The following table covers 16 crystals that contain tin and gives their volume per atom and maximum zone-centre phonon frequency without LO shift as calculated with PET-OMat-S in UPET.

```
crystal        structure  volume per atom (Å³)  max. phonon at Γ, no LO shift (cm⁻¹)
Ag2SnPbSe4           I-4                  31.4                                   200
MgSnTe2             R-3m                  29.9                                   190
Si3Sn3P8             P-6                  25.6                                   473
Sn4PbS5           I4/mmm                  25.4                                   216
HfSn3S8             R-3m                  24.2                                   317
SnO2              C222_1                  23.3                                   881
Ge2SnAs             Pmm2                  22.1                                   166
Sn2C        antifluorite                  21.3                                   118
Zn6SnSe7          I4/mmm                  20.7                                   173
MoSn2             P6_222                  20.0                                   200
Fe2Pt2SnSb           R3m                  19.6                                   176
Cu2Ag7Sn3           P3m1                  19.1                                   183
Mn5Sn3          P6_3/mcm                  17.2                                   261
HfGeSn2N4             Cm                  15.9                                   751
Mn6AlSn            P-6m2                  13.3                                   302
Ti2Fe4SnC         P4/mmm                  11.9                                   365
```

Across the table, the volume per atom and the maximum zone-centre phonon frequency without LO shift vary without a clear connection. At 31.4 Å³, the volume per atom of Ag2SnPbSe4 is the largest in the set. Ti2Fe4SnC has the smallest, 11.9 Å³.